### Ionisation energy and electron affinity across sheets that contain indium

We ran HSE06@PBE in GPAW on 10 sheets that contain indium. What came out is the ionisation energy and electron affinity you see in the table. The geometries here were relaxed with r2SCAN+D3(BJ) first. These calculations used them as they were.

```
crystal              form  ionisation energy (eV)  electron affinity (eV)
Ga5InTe6         2 layers                    5.25                   3.381
GaIn3Te4     single layer                    5.74                   3.736
GaInSeS      single layer                    5.86                   3.347
In2Se3           2 layers                    5.87                   4.354
GaIn2Se3         2 layers                    5.97                   4.090
GaInSe2          2 layers                    6.04                   4.287
In4Se3S          2 layers                    6.11                   4.252
Ga3In3Se4S2  single layer                    6.33                   3.914
InS              3 layers                    6.45                   4.489
GaInS2           2 layers                    6.71                   4.318
```

For the ionisation energy, the two ends are GaInS2 at 6.71 eV and Ga5InTe6 at 5.25 eV. Put the ionisation energy next to the electron affinity. Mostly, when one goes up, so does the other. But look at Ga3In3Se4S2 and In2Se3. Ga3In3Se4S2 has the higher ionisation energy, 6.33 eV against 5.87 eV. Yet its electron affinity is smaller: 3.914 eV against 4.354 eV. Here's a pair worth a look. Ionisation energy: 5.86 eV for GaInSeS, 5.87 eV for In2Se3. Close. Electron affinity: 3.347 eV and 4.354 eV. Not close.